Using FLEUR with PW91, I calculated the maximum atomic spin moment and density of states near the Fermi level of 9 crystals that contain palladium, as listed below. Before these runs, the structures had already been relaxed with PBEsol.

```json
[
  {"crystal": "Ni2Pd", "structure": "P-6m2", "max. spin moment of an atom (μB)": 0.79, "DOS within 0.2 eV of the Fermi level (states/eV per atom)": 1.955},
  {"crystal": "Ni3Pd", "structure": "Cmmm", "max. spin moment of an atom (μB)": 0.76, "DOS within 0.2 eV of the Fermi level (states/eV per atom)": 1.569},
  {"crystal": "Co3Pd", "structure": "Cmmm", "max. spin moment of an atom (μB)": 1.78, "DOS within 0.2 eV of the Fermi level (states/eV per atom)": 1.165},
  {"crystal": "FeCo3Ni3Pd", "structure": "P-4m2", "max. spin moment of an atom (μB)": 2.61, "DOS within 0.2 eV of the Fermi level (states/eV per atom)": 1.108},
  {"crystal": "CoPdB", "structure": "Ima2", "max. spin moment of an atom (μB)": 0.74, "DOS within 0.2 eV of the Fermi level (states/eV per atom)": 0.934},
  {"crystal": "Fe3Pd", "structure": "R-3m", "max. spin moment of an atom (μB)": 2.76, "DOS within 0.2 eV of the Fermi level (states/eV per atom)": 0.902},
  {"crystal": "Fe2Ni2PdPt3", "structure": "Pmmm", "max. spin moment of an atom (μB)": 3.14, "DOS within 0.2 eV of the Fermi level (states/eV per atom)": 0.855},
  {"crystal": "FePd", "structure": "R-3m", "max. spin moment of an atom (μB)": 2.89, "DOS within 0.2 eV of the Fermi level (states/eV per atom)": 0.826},
  {"crystal": "MnFeNi5Pd", "structure": "P4/mmm", "max. spin moment of an atom (μB)": 3.24, "DOS within 0.2 eV of the Fermi level (states/eV per atom)": 0.731}
]
```

The density of states near the Fermi level and the maximum atomic spin moment tended to move in opposite directions: where the density of states near the Fermi level was higher, the maximum atomic spin moment was mostly smaller. Ni2Pd and CoPdB did not fit this. The density of states near the Fermi level of Ni2Pd was higher (1.955 states/eV per atom against 0.934 states/eV per atom), but its maximum atomic spin moment was larger, 0.79 μB against 0.74 μB. Ni2Pd had the highest density of states near the Fermi level in the table (1.955 states/eV per atom), and MnFeNi5Pd had the lowest density of states near the Fermi level (0.731 states/eV per atom). I split the table into the 5 crystals that contain iron and the remainder. The mean density of states near the Fermi level was 0.884 states/eV per atom for the first group and 1.406 states/eV per atom for the second.